### Computed maximum zone-centre phonon frequency without LO shift and Young's modulus, crystals that contain osmium

This table holds maximum zone-centre phonon frequency without LO shift and Young's modulus of 9 crystals that contain osmium, all worked out by calculation in SevenNet with SevenNet-l3i5.

```
crystal             max. phonon at Γ, no LO shift (cm⁻¹)  Young's modulus (GPa)
Rh3OsB8 (Amm2)                                    830.38                  296.2
Fe3OsB8 (Amm2)                                    824.57                  261.5
Ru3OsB8 (Amm2)                                    780.94                  281.8
K2LiOs2O6 (R-3)                                   535.79                   64.6
Os4Si3Ge (R3)                                     424.16                  158.2
Ni3Os (I4/mmm)                                    308.07                  277.9
FeOsSb3As (Pm)                                    269.59                  116.8
NbCo3Cu3Os (P-4m2)                                237.20                  119.0
Na2OsSe4 (P-62m)                                  231.83                   24.6
```

Rh3OsB8 has the highest maximum zone-centre phonon frequency without LO shift in the table, at 830.38 cm⁻¹, and Na2OsSe4 the lowest, at 231.83 cm⁻¹. As a rule, though with exceptions, a crystal with a higher maximum zone-centre phonon frequency without LO shift here also has a higher Young's modulus. One exception: K2LiOs2O6 has a higher maximum zone-centre phonon frequency without LO shift than Ni3Os, 535.79 cm⁻¹ against 308.07 cm⁻¹, but a lower Young's modulus, 64.6 GPa against 277.9 GPa. Mean maximum zone-centre phonon frequency without LO shift: 811.96 cm⁻¹ for the 3 crystals that contain boron, 334.44 cm⁻¹ for the rest.